For each of 6 crystals that contain scandium, band gap and effective hole mass are given. These were obtained with PBE, run in CP2K. Relaxation of the structures was done earlier, with PBEsol, a different method.

\begin{tabular}{lrr}
\hline
crystal & band gap (eV) & hole mass (mₑ) \\
\hline
ScNbPb2O6 (Amm2) & 2.59 & 0.541 \\
Li2ScInO4 (I-4m2) & 3.01 & 0.849 \\
YSc4AlInN7 (Cm) & 0.68 & 0.460 \\
Sc4Al3N7 (Immm) & 0.48 & 0.420 \\
Sc3Ga2N5 (R-3m) & 0.94 & 0.638 \\
LaScS3 (Pnma) & 1.73 & 0.443 \\
\hline
\end{tabular}

A tendency is seen: as the effective hole mass rises, the band gap mostly rises with it. Compare YSc4AlInN7 (effective hole mass 0.460 mₑ, band gap 0.68 eV) with LaScS3 (effective hole mass 0.443 mₑ, band gap 1.73 eV). YSc4AlInN7 has the larger effective hole mass, yet the smaller band gap.